## Band gaps of crystals of four elements, calculated values

Using HSE06@PBE in GPAW 26.7.0, we calculated the band gaps of 9 crystals of four elements, which the table below summarizes. Prior to these calculations, the structures were relaxed with PBEsol. No calculation enters the mean atomic mass, which is fixed by the chemical formula.

```
crystal,band gap (eV),mean atomic mass (u)
BeCd2HgTe4 (Pmm2),1.4,118.1
Y3AlIn2N6 (P31m),1.7,50.6
MgGa4CdO8 (F-43m),3.9,38.8
ZrHfPb2O6 (Pmm2),3.3,78.0
Na3AlSeC (Ima2),1.2,31.2
SiGeSn2O8 (C2),4.4,38.8
La8Se3S3N4 (Pm),1.9,83.4
ZrHfN2F2 (P-4m2),5.1,56.0
LiTa2AgO6 (R32),3.9,57.3
```

The largest band gap in the set belongs to ZrHfN2F2, at 5.1 eV, while Na3AlSeC has the smallest band gap, at 1.2 eV. The mean atomic mass and the band gap show no clear relation in this set. Crystals that contain oxygen, 4 in number, have a mean band gap of 3.9 eV, whereas the others have one of 2.3 eV.